# Results for point defects in crystals that contain tin: outward shift of the neighbours and maximum shift of a host atom

This entry records the outward shift of the neighbours and maximum shift of a host atom of 12 point defects in crystals that contain tin. The values came from SevenNet-l3i5 calculations run in SevenNet.

| crystal | crystal structure | defect | mean outward shift of neighbours (Å) | max. shift of a host atom (Å) |
|---|---|---|---|---|
| Si6GeSn2C7 | P3m1 | Si vacancy (site 1 of 6), cell of 47 atoms | 0.35 | 0.393 |
| MgCdSn2O6 | Cm | Sn vacancy (site 2 of 2), cell of 29 atoms | 0.28 | 0.423 |
| GeSn | Pmma | Sn-on-Ge antisite, cell of 32 atoms | 0.15 | 0.152 |
| ZnSnS3 | R3c | Zn vacancy, cell of 29 atoms | 0.02 | 0.222 |
| GeSnO4 | Pnc2 | O vacancy (next to 2 Ge and 1 Sn), cell of 23 atoms | 0.01 | 0.282 |
| CoSnBi2O6 | R3 | O vacancy (site 2 of 2), cell of 29 atoms | 0.00 | 0.308 |
| Sn3Te2Se | P-3m1 | Te vacancy, cell of 23 atoms | -0.01 | 0.206 |
| SnPb4TeSe4 | R3m | Se-on-Pb antisite (site 3 of 4), cell of 30 atoms | -0.01 | 0.439 |
| SiGe3Sn2N8 | C2 | Si-on-Ge antisite (site 2 of 2), cell of 28 atoms | -0.10 | 0.110 |
| Si3GeSn2N8 | Imm2 | Si-on-Sn antisite, cell of 28 atoms | -0.17 | 0.183 |
| Si3Ge2Sn | Imm2 | Si-on-Sn antisite, cell of 30 atoms | -0.18 | 0.198 |
| SiGeSn2O8 | Cmm2 | O vacancy (site 1 of 4), cell of 23 atoms | -0.18 | 0.663 |

The maximum shift of a host atom was largest for the O vacancy in SiGeSn2O8 (0.663 Å) and smallest for the Si-on-Ge antisite in SiGe3Sn2N8 (0.110 Å). In this table, knowing the maximum shift of a host atom of a crystal said little about its outward shift of the neighbours. The mean maximum shift of a host atom was 0.419 Å among the 4 crystals that contain oxygen and 0.238 Å among the rest.